Computed band gap, ionisation energy and electron affinity of selected films that contain sulfur

The band gap, ionisation energy and electron affinity of 8 films that contain sulfur were computed with CP2K 2026.2, using LDA, and are shown in the following table. Structural relaxation was done beforehand, with r2SCAN.

| crystal | crystal structure | film | band gap (eV) | ionisation energy (eV) | electron affinity (eV) |
|---|---|---|---|---|---|
| MgCdS2(11-20) | P3m1 | 6.1 Å | 2.4 | 6.32 | 3.92 |
| Na3SbS4(001) | I-43m | 14.2 Å | 1.9 | 6.19 | 4.32 |
| ZnS(110) | zinc blende | 5.7 Å | 2.4 | 6.06 | 3.69 |
| Zn2CdS3(110) | Cmc2_1 | 17.5 Å | 1.8 | 6.05 | 4.29 |
| KCSN(010) | Pbcm | 16.4 Å | 4.1 | 6.03 | 1.96 |
| Cd5Te4S(11-20) | R3m | 6.8 Å | 1.5 | 5.54 | 4.08 |
| MgS2(11-20) | R-3m | 5.9 Å | 0.8 | 4.79 | 4.02 |
| CdPb4Te4S(11-20) | R3m | 6.6 Å | 0.2 | 4.78 | 4.54 |

The largest electron affinity in the table belongs to CdPb4Te4S(11-20), at 4.54 eV. The smallest belongs to KCSN(010), at 1.96 eV. If one sorts the crystals by electron affinity, the band gap mostly moves the other way: a larger electron affinity tends to come with a smaller band gap. Compare Na3SbS4(001) with MgS2(11-20). The electron affinity of Na3SbS4(001) is larger (4.32 eV against 4.02 eV), while its band gap is larger (1.9 eV against 0.8 eV), contrary to the tendency. The 4 crystals that contain cadmium have a mean electron affinity of 4.21 eV. For the others, the mean is 3.50 eV.